### Fluorine interstitials: defect formation energy and maximum shift of a host atom

Listed below are 14 fluorine interstitials together with their defect formation energy and maximum shift of a host atom, each obtained from a rev-vdW-DF2 calculation in VASP.

```
crystal      crystal structure                                                                      defect  defect formation energy (eV)  max. shift of a host atom (Å)
W2SeS3                    P3m1                                            F interstitial, cell of 25 atoms                           1.8                            0.5
WMoO6                     Amm2                                            F interstitial, cell of 33 atoms                           1.6                            0.3
C                     P6_3/mmc                                            F interstitial, cell of 49 atoms                           0.5                            0.2
BN                       P-6m2                                            F interstitial, cell of 37 atoms                           0.2                            0.3
Mo2TeSe3                  P3m1                                            F interstitial, cell of 25 atoms                          -0.4                            0.4
MoTeSe                   P-6m2                                            F interstitial, cell of 25 atoms                          -0.6                            0.4
WMoTe3Se                  P3m1                                            F interstitial, cell of 25 atoms                          -0.8                            0.4
MoTe2                 P6_3/mmc    F interstitial, +2% biaxial strain in the (0001) plane, cell of 25 atoms                          -0.8                            0.4
WMoTe4                   P-6m2                                            F interstitial, cell of 25 atoms                          -1.1                            0.2
Ge2As2Te5                P-3m1                                            F interstitial, cell of 37 atoms                          -1.8                            0.1
HfTe2                CdI2 type  F interstitial, −2.4% biaxial strain in the (0001) plane, cell of 28 atoms                          -2.2                            0.3
GeSb2Te2Se2                R3m                                            F interstitial, cell of 29 atoms                          -2.2                            0.5
TiMoSe2S2                 P3m1                                            F interstitial, cell of 25 atoms                          -2.5                            0.7
ZrWSb2Cl2                P-6m2                                            F interstitial, cell of 25 atoms                          -2.6                            0.2
```

Within this set, knowing the maximum shift of a host atom of a crystal says little about its defect formation energy. Of the crystals listed, the F interstitial in W2SeS3 has the highest defect formation energy, at 1.8 eV, and the F interstitial in ZrWSb2Cl2 the lowest defect formation energy, at -2.6 eV.

All defects are taken as neutral, with energies referred to exchange of atoms with the pure elements.